**Calculated mean nearest-neighbour distance and density of crystals with the rutile structure**

Calculated values (r2SCAN, the unnamed code) of the mean nearest-neighbour distance and density are tabulated for 8 crystals with the rutile structure.

| crystal | mean nearest-neighbour distance (Å) | density (g/cm³) |
|---|---|---|
| IrSe2 | 2.46 | 9.342 |
| SiSe2 | 2.38 | 4.665 |
| VS2 | 2.29 | 3.671 |
| SiS2 | 2.22 | 2.874 |
| SnO2 | 2.06 | 6.902 |
| MgF2 | 1.98 | 3.179 |
| GeO2 | 1.88 | 6.224 |
| SiO2 | 1.76 | 4.269 |

The mean nearest-neighbour distance ranges from 1.76 Å for SiO2 to 2.46 Å for IrSe2. The mean nearest-neighbour distance does not follow the density in any clear way here.